### Table of density, lattice parameter a and Fermi velocity for crystals of space group P-3m1 that contain gold

Calculated values only: density, lattice parameter a and Fermi velocity of 9 crystals of space group P-3m1 that contain gold, obtained with VASP at the PBEsol level. Mean atomic mass follows from the chemical formula alone and is given for comparison.

| crystal | density (g/cm³) | a (Å) | mean atomic mass (u) | mean Fermi velocity (×10⁵ m/s) |
|---|---|---|---|---|
| KAuO2 | 7.29 | 3.434 | 67 | 2.7 |
| CuAuO2 | 10.98 | 2.899 | 73 | 2.2 |
| Al2CuAu | 7.93 | 3.845 | 79 | 9.7 |
| AgAuO2 | 10.45 | 3.312 | 84 | 2.7 |
| NiAuSn2 | 10.65 | 4.103 | 123 | 7.5 |
| CuAuSn2 | 10.14 | 4.230 | 124 | 11.4 |
| InAuSn2 | 8.88 | 4.470 | 137 | 9.3 |
| CuAu2 | 16.49 | 2.826 | 152 | 11.5 |
| AuSn2Bi | 9.89 | 4.404 | 161 | 9.4 |

Sorting by Fermi velocity puts the crystals roughly, but not strictly, in order of rising mean atomic mass. Compare Al2CuAu with NiAuSn2. The Fermi velocity of Al2CuAu is 9.7 ×10⁵ m/s, that of NiAuSn2 7.5 ×10⁵ m/s, and yet the mean atomic mass of Al2CuAu (79 u) is lower than that of NiAuSn2 (123 u). Averaged over the 3 crystals that contain oxygen, the Fermi velocity is 2.5 ×10⁵ m/s, against 9.8 ×10⁵ m/s for the rest.